For 9 single layers that contain sulfur, the table gives the mean nearest-neighbour distance and band gap as calculated with PBE in GPAW.

| crystal | mean nearest-neighbour distance (Å) | band gap (eV) |
|---|---|---|
| Sn2Pb2S3O | 2.44 | 1.76 |
| In8Te3Se4S | 2.70 | 1.33 |
| ZrPt3SeS7 | 2.42 | 0.99 |
| VReSe3S | 2.43 | 0.93 |
| ZrPtSeS3 | 2.45 | 0.92 |
| Bi2Sb2TeSeS4 | 2.75 | 0.73 |
| ZrTiMoS6 | 2.46 | 0.00 |
| ReWS4 | 2.40 | 0.00 |
| CoSb2S4 | 2.54 | 0.00 |

Here the mean nearest-neighbour distance gives no clear guide to the band gap. With a mean nearest-neighbour distance of 2.45 Å for ZrPtSeS3 and 2.46 Å for ZrTiMoS6, the two are close. Their band gap is not: 0.92 eV and 0.00 eV. The mean band gap comes to 0.98 eV for the 5 crystals that contain selenium, against 0.44 eV for the rest.